Volume per atom and lattice parameter c of crystals with the rutile structure from calculation

The following table gives calculated values of volume per atom and lattice parameter c for 10 crystals with the rutile structure. The calculations were carried out in VASP at the PBE+D3(BJ) level. The mean atomic mass listed for each crystal follows from its formula alone and does not come from the calculations.

\begin{tabular}{lrrr}
\hline
crystal & volume per atom (Å³) & c (Å) & mean atomic mass (u) \\
\hline
SiO2 & 7.90 & 2.69 & 20.03 \\
WO2 & 11.17 & 2.70 & 71.95 \\
MnO2 & 9.41 & 2.87 & 28.98 \\
GeO2 & 9.73 & 2.92 & 34.88 \\
SiS2 & 17.00 & 3.33 & 30.74 \\
AuO2 & 12.01 & 3.41 & 76.32 \\
SiSe2 & 20.83 & 3.62 & 62.01 \\
CrBr2 & 25.18 & 3.80 & 70.60 \\
SnS2 & 23.35 & 3.80 & 60.94 \\
CaBr2 & 33.07 & 4.35 & 66.63 \\
\hline
\end{tabular}

The calculated lattice parameter c reaches its largest value for CaBr2, namely 4.35 Å, and its smallest for SiO2, namely 2.69 Å. The lattice parameter c and the volume per atom broadly rise together: crystals whose lattice parameter c is larger usually also have a larger volume per atom. An exception to the trend appears when MnO2 is compared with WO2. The lattice parameter c of MnO2, 2.87 Å, is larger than that of WO2, 2.70 Å, and still its volume per atom is smaller, 9.41 Å³ against 11.17 Å³. The lattice parameter c increases steadily along SiO2 2.69 Å, SiS2 3.33 Å, SiSe2 3.62 Å, a series in which one element descends through its group while the rest of the formula is kept. Splitting the table into the 5 crystals that contain oxygen and the rest, we obtain mean lattice parameter c values of 2.92 Å and 3.78 Å, respectively.